Table: estimated Vickers hardness and elastic constant C12 of crystals of space group P3m1

Using UPET 0.3.1 at the PET-OMat-S+D3(BJ) level, we calculated the estimated Vickers hardness and elastic constant C12 of 6 crystals of space group P3m1. The values are listed below. Not all of these crystals are necessarily obtainable in practice. Some exist only on paper, and calculations like these cannot settle the question.

| crystal | estimated Vickers hardness (GPa) | C12 (GPa) |
|---|---|---|
| Al2GaSbP2 | 5 | 41.09 |
| GaIn5As5P | 4 | 38.57 |
| Ga5InAs6 | 5 | 44.87 |
| AlGaPN | 8 | 62.04 |
| Al3SbAs2 | 5 | 40.90 |
| AlGa2In3P6 | 6 | 50.92 |

The highest elastic constant C12 here is that of AlGaPN, 62.04 GPa, and the lowest is found for GaIn5As5P, 38.57 GPa. There is a general tendency for the elastic constant C12 to rise with the estimated Vickers hardness: a higher estimated Vickers hardness mostly goes with a higher elastic constant C12.